Crystals that contain fluorine: volume per atom, density and band gap

For 19 crystals that contain fluorine, the volume per atom, density and band gap were calculated with revPBE, using SIESTA 5.4.2, and are given below.

| crystal | volume per atom (Å³) | density (g/cm³) | band gap (eV) |
|---|---|---|---|
| NbSF2 (P4/mmm) | 20.095 | 3.4 | 0.00 |
| CaSnF6 (R-3) | 17.640 | 3.2 | 4.95 |
| CdSnF6 (R-3) | 16.500 | 4.3 | 3.55 |
| FeSnF4 (Cmmm) | 16.474 | 4.2 | 0.36 |
| CaF2 (Pmc2_1) | 15.045 | 2.9 | 6.30 |
| CuSnF6 (R-3) | 14.625 | 4.2 | 0.00 |
| CaF2 (fluorite) | 14.572 | 3.0 | 7.17 |
| SrCuOF (P4/nmm) | 14.409 | 5.4 | 0.00 |
| Ca3MgF8 (Pm-3m) | 13.645 | 3.0 | 6.44 |
| Cr2F5 (C2/c) | 13.417 | 3.5 | 0.24 |
| CaMgF4 (P4/mmm) | 12.732 | 3.1 | 6.17 |
| ZnF2 (P4_2/mnm) | 12.703 | 4.5 | 3.99 |
| MgZnF4 (Cmmm) | 12.410 | 3.7 | 5.15 |
| MgF2 (P4_2/mnm) | 12.036 | 2.9 | 6.61 |
| ZrNF (half-Heusler) | 11.985 | 5.7 | 3.13 |
| ZrHfN2F2 (P-4m2) | 11.858 | 7.8 | 3.33 |
| CaMg3F8 (Pm-3m) | 11.854 | 3.1 | 6.04 |
| HfMoN2F2 (P-4m2) | 11.389 | 8.3 | 0.15 |
| MgF2 (fluorite) | 10.875 | 3.2 | 6.11 |

The 6 crystals that contain calcium had a mean band gap of 6.18 eV, the others one of 2.51 eV. Where the density was higher, the band gap was usually smaller. One counterexample was ZnF2, whose density of 4.5 g/cm³ was higher than that of NbSF2, at 3.4 g/cm³. Its band gap, 3.99 eV, was nevertheless larger than the 0.00 eV found for NbSF2.